Listed here are 18 point defects in crystals that contain arsenic together with their change in volume per atom and distance to the site's neighbours. The calculations used HSE06 as implemented in the unnamed code.

```
crystal      crystal structure                      defect  change in volume (%)  mean distance to neighbours (Å)
In3CuAs2Te2              P-4m2  Mn-doped, cell of 32 atoms                 2.572                           2.7468
ZnIn2SnAs4               I-42m  Te-doped, cell of 32 atoms                 2.481                           2.8415
Cu3AsSe4                 I-42m                    6.67% Cd                 2.130                           2.6574
Ag3AsS4                 Pmn2_1  Te-doped, cell of 32 atoms                 2.092                           2.7086
In8As5N3                 I-4m2  Sb-doped, cell of 32 atoms                 1.598                           2.6967
SrCuAs                P6_3/mmc                    6.25% Sn                 1.230                           2.5806
Y4ScAs5                   I4/m  Ca-doped, cell of 40 atoms                 1.206                           2.9571
In7As4P3                    R3  Si-doped, cell of 28 atoms                 0.611                           2.5684
CuGe2As3                    Cc  Al-doped, cell of 36 atoms                 0.205                           2.4564
Al4In3As7                  R3m  Si-doped, cell of 42 atoms                 0.076                           2.4561
Al4Ga2Sb5As               P3m1  Si-doped, cell of 48 atoms                -0.040                           2.6484
Zn2GeSnAs4                 I-4  In-doped, cell of 40 atoms                -0.100                           2.6139
Ca3Ag3SbAs2              P-62m  Au-doped, cell of 54 atoms                -0.154                           3.1843
Ga7SbAs3P3                Imm2  Si-doped, cell of 28 atoms                -0.190                           2.3441
InAs               zinc blende                    6.25% Re                -1.790                           2.4142
Cu3AsS4                 Pmn2_1   N-doped, cell of 32 atoms                -3.154                           1.9310
CuAsS                     Pnma   N-doped, cell of 24 atoms                -3.768                           1.9273
Ga5InBAs7                  R3m                      20% Be                -3.906                           2.3248
```

Crystals with a larger change in volume per atom mostly have a larger distance to the site's neighbours as well. Compare SrCuAs with 6.25% Sn with Au-doped Ca3Ag3SbAs2. SrCuAs with 6.25% Sn has the larger change in volume per atom, 1.230 % against -0.154 %, and still its distance to the site's neighbours of 2.5806 Å is smaller than the 3.1843 Å of Au-doped Ca3Ag3SbAs2. The tendency also fails for Cu3AsSe4 with 6.67% Cd and Ca-doped Y4ScAs5. Although Cu3AsSe4 with 6.67% Cd has the larger change in volume per atom of the two (2.130 % versus 1.206 %), its distance to the site's neighbours is smaller: 2.6574 Å against 2.9571 Å. The change in volume per atom is largest for Mn-doped In3CuAs2Te2 and smallest for Ga5InBAs7 with 20% Be, at 2.572 % and -3.906 % respectively.